The outward shift of the neighbours, maximum shift of a host atom and defect formation energy given here for 13 nitrogen vacancies are calculated values (PET-OMAD-S, UPET).

| crystal | crystal structure | defect | mean outward shift of neighbours (Å) | max. shift of a host atom (Å) | defect formation energy (eV) |
|---|---|---|---|---|---|
| AlGaAsN | R3m | N vacancy, cell of 27 atoms | −0.188 | 1.784 | 1.39 |
| SiGe5N8 | R-3m | N vacancy (next to 4 Ge), cell of 27 atoms | −0.016 | 0.152 | 2.27 |
| TaNbN2 | P-6m2 | N vacancy (next to 6 Ta), cell of 31 atoms | 0.006 | 0.029 | 4.28 |
| Zr2Hf3N5 | C2/m | N vacancy (next to 5 Hf and 1 Zr), cell of 29 atoms | 0.015 | 0.034 | 3.45 |
| TaNbCN | P3m1 | N vacancy, cell of 35 atoms | 0.016 | 0.021 | 3.58 |
| ZrHfN2 | I4_1/amd | N vacancy, cell of 31 atoms | 0.032 | 0.047 | 3.27 |
| Sc2AlGaN4 | R3m | N vacancy (next to 3 Al and 3 Ga), cell of 31 atoms | 0.039 | 0.076 | 2.56 |
| ZrTiN2 | Pmmn | N vacancy (next to 2 Ti and 4 Zr), cell of 31 atoms | 0.049 | 0.080 | 3.06 |
| ZrN | NiAs type | N vacancy, cell of 35 atoms | 0.051 | 0.058 | −0.57 |
| ZrHfTiN3 | Imm2 | N vacancy (site 3 of 3), cell of 29 atoms | 0.054 | 0.085 | 3.14 |
| Sc3AlN4 | Pm-3m | N vacancy (next to 6 Sc), cell of 31 atoms | 0.059 | 0.059 | 4.20 |
| HfTi2N3 | P-3m1 | N vacancy (next to 6 Ti), cell of 23 atoms | 0.081 | 0.081 | 2.86 |
| HfTi3CN3 | P4/mmm | N vacancy (next to 6 Ti), cell of 31 atoms | 0.114 | 0.124 | 2.89 |

No clear relation between the maximum shift of a host atom and the outward shift of the neighbours is apparent in this table. The 4 crystals that contain titanium have a mean outward shift of the neighbours of 0.074 Å, compared with 0.002 Å for the others. The largest outward shift of the neighbours in the table is found for the N vacancy in HfTi3CN3, with 0.114 Å. The smallest outward shift of the neighbours is that of the N vacancy in AlGaAsN, with −0.188 Å. The defects are treated as neutral. Defect energies are given with respect to exchange of atoms with the pure elements.